For 12 crystals that contain strontium I ran AM05 calculations in SIESTA 5.4.2. The table shows the resulting effective electron mass and band gap. The crystal structures come from a prior r2SCAN relaxation. I didn't compute the mean atomic mass. It is simply worked out from the formula.

```
crystal                electron mass (mₑ)  mean atomic mass (u)  band gap (eV)
Sr2Mg3CdBi2Sb2 (Cm)                 0.068                   102          0.615
Sr2InPO6 (P4/mmm)                   0.262                    42          0.367
Sr3SeS2 (P-3m1)                     0.382                    68          2.413
Sr2NbAlO6 (P4/mmm)                  0.393                    39          0.398
Sr2TaInO6 (P4/mmm)                  0.432                    57          0.828
SrTa2Bi2O9 (I4/mmm)                 0.435                    72          2.033
Ba2SrTi3O9 (Cmmm)                   0.550                    43          1.722
SrTiBi2O6 (R32)                     0.845                    65          0.822
SrSc2TiO6 (R32)                     1.085                    32          2.275
SrTiGa2O6 (R32)                     1.138                    37          1.939
Ba3SrTa2O9 (P6_3/mmc)               1.305                    67          3.813
Cs2SrV4O12 (P4/mmm)                 2.287                    39          2.608
```

In general, the effective electron mass and the band gap go up together here. Where the effective electron mass is larger, the band gap tends to be larger too. I'd point to SrTiBi2O6 and Sr3SeS2 as one exception. The effective electron mass is 0.845 mₑ for SrTiBi2O6 and 0.382 mₑ for Sr3SeS2, while the band gap is 0.822 eV for SrTiBi2O6 and 2.413 eV for Sr3SeS2, so the band gap of SrTiBi2O6 is smaller despite its larger effective electron mass. I get the largest band gap for Ba3SrTa2O9, 3.813 eV, and the smallest band gap for Sr2InPO6, 0.367 eV.

I should add that a calculation like this does not show whether all of these crystals can be made, and some exist only on paper.